Fermi velocity and density of states near the Fermi level of crystals that contain aluminium from calculation

The following table gives Fermi velocity and density of states near the Fermi level for 7 crystals that contain aluminium. The values were obtained with WC, as implemented in SIESTA. The crystal structures were relaxed beforehand with PBEsol. Unlike the other columns, the mean atomic mass requires no calculation beyond the formula.

```
crystal,structure,mean Fermi velocity (×10⁵ m/s),mean atomic mass (u),DOS within 0.2 eV of the Fermi level (states/eV per atom)
AlCu,R-3m,9.68,45.26,0.323
Al2CuRu,P4/mmm,6.69,54.64,0.295
Al3Ni,C2/m,6.60,34.91,0.466
AlRu,WC type,6.08,64.03,0.549
TiAl3,I4/mmm,4.71,32.20,0.431
AlRu2W,Heusler,2.57,103.24,0.981
VAlCo2,Heusler,2.39,48.95,0.520
```

The Fermi velocity and the density of states near the Fermi level tend to run in opposite directions: a higher Fermi velocity usually comes with a lower density of states near the Fermi level. The tendency fails for AlCu and Al2CuRu. Although AlCu has the higher Fermi velocity, 9.68 ×10⁵ m/s against 6.69 ×10⁵ m/s, its density of states near the Fermi level of 0.323 states/eV per atom is higher than the 0.295 states/eV per atom of Al2CuRu.